## Gap between filled and empty levels and maximum atomic spin moment for a set of point defects in crystals that contain oxygen

Using PBEsol+U in VASP 6.6.1, we obtained the gap between filled and empty levels and maximum atomic spin moment of 10 point defects in crystals that contain oxygen. The table shows them. Structural relaxation was done separately, with PBEsol.

| crystal | crystal structure | defect | gap between filled and empty levels (eV) | max. spin moment of an atom (μB) |
|---|---|---|---|---|
| HfO2 | P2_1/c | 25% Cu | 0.00 | 0.3 |
| La2AlFeO6 | C2/m | 16.7% N | 0.00 | 3.5 |
| CaZnO2 | P3m1 | Ag-doped, cell of 48 atoms | 0.00 | 0.3 |
| Zn4SiGeO8 | P3m1 | N-doped, cell of 28 atoms | 0.00 | 0.4 |
| Sr2HfTiO6 | I4/m | Hf vacancy, cell of 39 atoms | 0.00 | 0.4 |
| Mg2TiO4 | Imma | N-doped, cell of 28 atoms | 0.06 | 0.5 |
| Zn3CdO4 | Amm2 | 16.7% Cu | 0.72 | 0.7 |
| TiSi3O8 | Immm | N-doped, cell of 36 atoms | 0.74 | 0.5 |
| La3FeO6 | R3 | 16.7% N | 0.78 | 3.7 |
| GeSnO4 | Cmmm | V-doped, cell of 24 atoms | 1.62 | 1.0 |

Crystals with a larger gap between filled and empty levels tend to have a larger maximum atomic spin moment. Compare N-doped TiSi3O8 with La2AlFeO6 with 16.7% N. The gap between filled and empty levels of N-doped TiSi3O8 is larger, at 0.74 eV against 0.00 eV. But its maximum atomic spin moment is smaller, at 0.5 μB against 3.5 μB.